The following table covers 12 crystals that contain aluminium. Their volume per atom, minimum direct gap and formation energy are not measured values but results of r2SCAN calculations that I carried out with VASP 6.6.1.

| crystal | volume per atom (Å³) | minimum direct gap (eV) | formation energy (eV/atom) |
|---|---|---|---|
| AlGaCdTe4 (I-4) | 33.0 | 2.1 | −0.52 |
| Al4Sb3P (R3m) | 27.1 | 0.7 | −0.31 |
| AlIn3P4 (P-4m2) | 24.3 | 1.6 | −0.45 |
| Al3InSe6 (Cm) | 23.7 | 1.1 | −0.86 |
| Al2InAsP2 (I-4m2) | 22.9 | 2.1 | −0.57 |
| Al2GaAs2P (Imm2) | 22.0 | 2.1 | −0.60 |
| Al2BAs3 (Imm2) | 19.6 | 1.4 | −0.32 |
| LuNb2AlO8 (Cm) | 13.4 | 3.8 | −3.20 |
| AlGa5N6 (P31m) | 11.3 | 2.7 | −0.85 |
| AlAgO2 (P6_3/mmc) | 11.0 | 3.0 | −2.23 |
| Sc4AlN5 (I4/m) | 10.9 | 1.6 | −1.98 |
| ZrAl2PbO6 (R32) | 10.5 | 3.1 | −2.85 |

The volume per atom is largest for AlGaCdTe4 and smallest for ZrAl2PbO6, with values of 33.0 Å³ and 10.5 Å³. A higher formation energy usually goes together with a larger volume per atom in this table. The tendency does not hold for Al2BAs3 and Al3InSe6. The formation energy is −0.32 eV/atom for Al2BAs3 and −0.86 eV/atom for Al3InSe6, so it is higher for Al2BAs3, whereas the volume per atom of Al2BAs3 (19.6 Å³) is smaller than that of Al3InSe6 (23.7 Å³). Another case I found runs against the trend as well. For Sc4AlN5 the formation energy is −1.98 eV/atom and for LuNb2AlO8 it is −3.20 eV/atom, so Sc4AlN5 has the higher formation energy. Even so, the volume per atom of Sc4AlN5, 10.9 Å³, is smaller than that of LuNb2AlO8, 13.4 Å³. The 3 crystals that contain oxygen have a mean volume per atom of 11.6 Å³, and the others one of 21.6 Å³. The formation energy does not separate Al3InSe6 and AlGa5N6 (−0.86 eV/atom against −0.85 eV/atom), but the volume per atom does, at 23.7 Å³ and 11.3 Å³.